For 8 crystals that contain germanium, we calculated the mean nearest-neighbour distance and density with rev-vdW-DF2, using VASP, and gathered the results in the table. Unlike the other properties, the mean atomic mass needs no calculation beyond simple arithmetic, since it comes straight from the formula.

\begin{tabular}{lrrr}
\hline
crystal & mean nearest-neighbour distance (Å) & mean atomic mass (u) & density (g/cm³) \\
\hline
GeH4 (Cmcm) & 1.0792 & 15 & 2.88 \\
Ge7SnSe5S3 (Pm) & 2.5366 & 70 & 5.06 \\
Ge4Te2SeS (Pm) & 2.6282 & 82 & 5.37 \\
GeSnSe4 (P2/m) & 2.6404 & 85 & 5.74 \\
ScGeBi3Se7 (P3m1) & 2.8155 & 108 & 6.67 \\
GeBi2Sb2Se7 (P-3m1) & 2.8637 & 107 & 6.58 \\
GeSnPbTe4 (R3m) & 2.9978 & 130 & 6.92 \\
GeSnBi4Te8 (Cm) & 3.0479 & 146 & 7.26 \\
\hline
\end{tabular}

There is a clear tendency here for a higher density to come with a larger mean nearest-neighbour distance. The trend does not hold for ScGeBi3Se7 and GeBi2Sb2Se7. With 6.67 g/cm³ against 6.58 g/cm³, ScGeBi3Se7 is the one whose density is higher, but its mean nearest-neighbour distance is smaller (2.8155 Å against 2.8637 Å). GeSnBi4Te8 has the largest mean nearest-neighbour distance in the table, at 3.0479 Å, and GeH4 the smallest, at 1.0792 Å.